For 13 films with (11-20) faces, the ionisation energy and band gap come from calculations with r2SCAN+D3(BJ) in VASP 6.6.1. The table collects them. All structures come from an earlier relaxation with r2SCAN.

\begin{tabular}{lrrrr}
\hline
crystal & crystal structure & film & ionisation energy (eV) & band gap (eV) \\
\hline
InBSb2(11-20) & P3m1 & 6.1 Å & 4.04 & 0.167 \\
AlGaSbAs(11-20) & R3m & 6.3 Å & 5.17 & 0.358 \\
AlInSbP(11-20) & R3m & 6.4 Å & 5.31 & 0.667 \\
MgGeN2(11-20) & R3m & 8.0 Å & 5.12 & 1.048 \\
InAs(11-20) & wurtzite & 10.7 Å & 5.25 & 1.138 \\
BaSrO2(11-20) & P-6m2 & 9.1 Å & 2.18 & 1.309 \\
MgHgSe2(11-20) & R3m & 10.7 Å & 5.93 & 1.482 \\
ZnCdHgTe3(11-20) & P3m1 & 9.0 Å & 5.40 & 1.528 \\
GaInSbP(11-20) & P3m1 & 4.2 Å & 5.44 & 1.621 \\
Mg3HgSe2S2(11-20) & P3m1 & 6.2 Å & 6.12 & 2.466 \\
Zn2TeSe(11-20) & P3m1 & 4.2 Å & 6.04 & 3.204 \\
Li2HCl(11-20) & R-3m & 15.0 Å & 5.74 & 4.320 \\
CsSbF6(11-20) & R-3 & 11.3 Å & 9.98 & 6.221 \\
\hline
\end{tabular}

CsSbF6(11-20) has the highest ionisation energy in the table, 9.98 eV. BaSrO2(11-20) has the lowest, 2.18 eV. Crystals with a higher ionisation energy mostly have a larger band gap as well. AlGaSbAs(11-20) and BaSrO2(11-20) break the tendency. With 5.17 eV, AlGaSbAs(11-20) has a higher ionisation energy than BaSrO2(11-20), which has 2.18 eV. Yet the band gap of AlGaSbAs(11-20), 0.358 eV, is smaller than that of BaSrO2(11-20), 1.309 eV. MgHgSe2(11-20) and GaInSbP(11-20) also break the trend. MgHgSe2(11-20) has the higher ionisation energy (5.93 eV against 5.44 eV), but its band gap is smaller (1.482 eV against 1.621 eV).